Table of lattice parameter a and density, calculated with SevenNet-l3i5 in SevenNet, covering 6 crystals of space group R32 that contain arsenic.

```
crystal   a (Å)  density (g/cm³)
Cu5As      4.55            8.588
Au5As      5.14           15.883
Mo3AsP2    5.68            7.715
Mo3As2P    5.74            8.166
Cr6As5P    6.20            6.326
Nb3V3As2   7.04            7.822
```

The largest lattice parameter a in the table is that of Nb3V3As2 (7.04 Å), the smallest that of Cu5As (4.55 Å). The lattice parameter a broadly runs against the density: a higher density usually comes with a smaller lattice parameter a.

Au5As goes against this: its density is higher than that of Cu5As (15.883 g/cm³ against 8.588 g/cm³), yet its lattice parameter a of 5.14 Å is larger than the 4.55 Å of Cu5As. For Mo3AsP2 and Nb3V3As2 the density is almost equal (7.715 g/cm³, 7.822 g/cm³), while the lattice parameter a is 5.68 Å for the first and 7.04 Å for the second.